Crystals of space group Cmmm that contain nitrogen: mean nearest-neighbour distance and formation energy

The mean nearest-neighbour distance and formation energy of 7 crystals of space group Cmmm that contain nitrogen were calculated with PET-OMat-S in UPET 0.3.1 and are gathered in the table that follows. Unlike the other columns, the mean atomic mass comes from the formula alone and not from the calculations.

```json
[
  {"crystal": "GaInN2", "mean nearest-neighbour distance (Å)": 2.1877, "formation energy (eV/atom)": 0.17, "mean atomic mass (u)": 53.14},
  {"crystal": "InAlN2", "mean nearest-neighbour distance (Å)": 2.1273, "formation energy (eV/atom)": -0.33, "mean atomic mass (u)": 42.45},
  {"crystal": "Nb8N5", "mean nearest-neighbour distance (Å)": 2.1906, "formation energy (eV/atom)": -0.88, "mean atomic mass (u)": 62.56},
  {"crystal": "YScInN3", "mean nearest-neighbour distance (Å)": 2.3123, "formation energy (eV/atom)": -1.11, "mean atomic mass (u)": 48.45},
  {"crystal": "YScGaN3", "mean nearest-neighbour distance (Å)": 2.1737, "formation energy (eV/atom)": -1.13, "mean atomic mass (u)": 40.93},
  {"crystal": "YScAlN3", "mean nearest-neighbour distance (Å)": 2.1041, "formation energy (eV/atom)": -1.43, "mean atomic mass (u)": 33.81},
  {"crystal": "Y3ZrN4", "mean nearest-neighbour distance (Å)": 2.3649, "formation energy (eV/atom)": -1.82, "mean atomic mass (u)": 51.75}
]
```

No crystal here exceeds Y3ZrN4 in mean nearest-neighbour distance, and none falls below YScAlN3, whose value of 2.1041 Å compares with 2.3649 Å for Y3ZrN4. Sorting the table by mean atomic mass shows the mean nearest-neighbour distance changing in the same direction in most cases, if not in all. Among the crystals that break the pattern are GaInN2 and YScInN3, where a higher mean atomic mass for GaInN2 (53.14 u against 48.45 u) goes with a smaller mean nearest-neighbour distance (2.1877 Å against 2.3123 Å). For YScAlN3 2.1041 Å, YScGaN3 2.1737 Å, YScInN3 2.3123 Å, the mean nearest-neighbour distance climbs at every step as the changing element moves further down its group.

The calculations leave open whether all of these crystals can be prepared, and some of them exist only as computed structures.